Crystals of four elements: bulk modulus, band gap and Poisson's ratio

PBEsol calculations performed in VASP provide the bulk modulus, band gap and Poisson's ratio of the 15 crystals of four elements collected here.

| crystal | bulk modulus (GPa) | band gap (eV) | Poisson's ratio |
|---|---|---|---|
| Ga4Te2SeS3 (Cm) | 27 | 1.82 | 0.214 |
| Ba2Mg4BiAs3 (Cm) | 45 | 0.64 | 0.221 |
| Mg3ZnS2O2 (Cmmm) | 97 | 2.16 | 0.234 |
| ScAlGa2O6 (R-3) | 182 | 3.73 | 0.267 |
| AlGa2AsN2 (Imm2) | 128 | 0.00 | 0.268 |
| GaInSbAs (Pmm2) | 53 | 0.00 | 0.278 |
| AlIn2As2P (I-4m2) | 65 | 0.60 | 0.285 |
| ZrGe2SnO8 (Cmmm) | 214 | 1.78 | 0.289 |
| RbHSO4 (P2_1/c) | 15 | 5.61 | 0.296 |
| MgScInC2 (P-4m2) | 87 | 0.61 | 0.307 |
| RbKCu2O4 (Amm2) | 38 | 0.80 | 0.317 |
| LaAlPbO4 (I4mm) | 157 | 2.33 | 0.325 |
| MgCd3SeS3 (R3m) | 58 | 1.35 | 0.368 |
| Y2InCu3O6 (C2/m) | 128 | 1.88 | 0.382 |
| AlInCu2S4 (P-3m1) | 74 | 1.04 | 0.391 |

Neither a rising nor a falling trend of the bulk modulus with the Poisson's ratio can be identified in these data. AlInCu2S4 and Ga4Te2SeS3 mark the two ends of the Poisson's ratio range, at 0.391 and 0.214 respectively. Not all of these crystals are necessarily makeable, and calculations of this kind do not decide the matter. Some exist only on paper.